For 6 crystals of 5 elements, the bulk modulus and band gap were computed with r2SCAN+D3(BJ)-ATM in the unnamed plane-wave code. The table shows them.

| crystal | structure | bulk modulus (GPa) | band gap (eV) |
|---|---|---|---|
| Mg3Zn2CdSe3S3 | P31m | 61.4 | 2.42 |
| BaLiAgGeSe4 | I-4 | 40.5 | 1.13 |
| HfSiGeSnO8 | Imm2 | 233.0 | 2.85 |
| Al2In2SbAsP2 | Pmm2 | 68.7 | 1.15 |
| LaTaSiGeO8 | I-4m2 | 201.9 | 3.61 |
| Mg3ZnCd2Se3S3 | P31m | 58.8 | 2.22 |

Of the crystals in the table, HfSiGeSnO8 has the highest bulk modulus, 233.0 GPa, and BaLiAgGeSe4 the lowest bulk modulus, 40.5 GPa. In most cases, the crystal with the higher bulk modulus also has the larger band gap. An exception is HfSiGeSnO8: its bulk modulus is higher than that of LaTaSiGeO8 (233.0 GPa against 201.9 GPa), yet its band gap is smaller (2.85 eV against 3.61 eV). The 3 crystals that contain selenium have a mean bulk modulus of 53.6 GPa. For the others the mean is 167.9 GPa.